### Volume per atom and formation energy for crystals of three elements, as calculated

Calculations with AM05 in SIESTA give the volume per atom and formation energy for the 9 crystals of three elements in the table below. Note the difference in origin: the mean atomic mass follows from the formula, while the other values were calculated.

| crystal | volume per atom (Å³) | mean atomic mass (u) | formation energy (eV/atom) |
|---|---|---|---|
| InNi9Sn2 (P-6m2) | 13.4 | 73.37 | 0.3910 |
| PbSbS2 (P6_3/mmc) | 27.6 | 98.27 | -0.0618 |
| ZnCd3S4 (Cm) | 23.7 | 66.36 | -0.6346 |
| SrSbBr (Fdd2) | 34.3 | 96.43 | -1.0068 |
| Na2NiO2 (I4/mmm) | 19.0 | 27.33 | -1.0373 |
| CsSnI3 (cubic perovskite) | 47.3 | 126.46 | -1.2562 |
| SiPbO4 (Pmn2_1) | 11.0 | 49.88 | -1.4875 |
| Ba3Ti2O7 (Fmm2) | 14.3 | 51.64 | -3.1823 |
| LaAlO3 (R-3c) | 10.9 | 42.78 | -3.3506 |

The volume per atom ranges from 10.9 Å³ for LaAlO3 up to 47.3 Å³ for CsSnI3. If we compare two crystals, the one with the higher mean atomic mass will in most cases also have the larger volume per atom.

InNi9Sn2 and Na2NiO2 go against this. Although InNi9Sn2 has the higher mean atomic mass of the two (73.37 u and 27.33 u), its volume per atom of 13.4 Å³ is smaller than the 19.0 Å³ of Na2NiO2. If we take the 4 crystals that contain oxygen, their volume per atom averages 13.8 Å³. For the rest of the table the average is 29.3 Å³.